# Crystals that contain vanadium: density, maximum atomic spin moment and volume per atom

The density, maximum atomic spin moment and volume per atom listed here for 10 crystals that contain vanadium are calculated values (r2SCAN, VASP 6.6.1). The mean atomic mass follows directly from each formula and is not an output of the calculations.

```
crystal	structure	density (g/cm³)	max. spin moment of an atom (μB)	volume per atom (Å³)	mean atomic mass (u)
HfV3O8	C222	5.52	1.17	11.516	38.28
ZrHf2V2O10	R3m	7.88	1.14	9.976	47.34
NbVO4	P-42_1m	5.22	1.80	11.014	34.64
HfTi2VO8	Cm	5.03	0.99	12.458	37.76
TaNbV2O8	C222	5.72	1.85	12.178	41.98
VFeO4	Cmcm	3.99	4.13	11.852	28.46
TaVO4	R-3m	8.36	1.93	9.801	49.31
TiV3O8	Pm	2.90	1.08	15.679	27.39
VPO4	Cmcm	3.76	1.89	10.754	24.32
V2HgP4O14	P-1	4.18	1.84	12.296	30.97
```

The density is highest for TaVO4 (8.36 g/cm³) and lowest for TiV3O8 (2.90 g/cm³). On the whole, the density is higher for crystals whose mean atomic mass is higher.

Not every pair fits. Although the mean atomic mass of HfTi2VO8 is higher than that of NbVO4 (37.76 u, 34.64 u), its density, 5.03 g/cm³, is lower than the 5.22 g/cm³ of NbVO4. More volume per atom makes HfTi2VO8 less dense than NbVO4 even though its atoms are heavier. The volumes per atom are 12.458 Å³ and 11.014 Å³.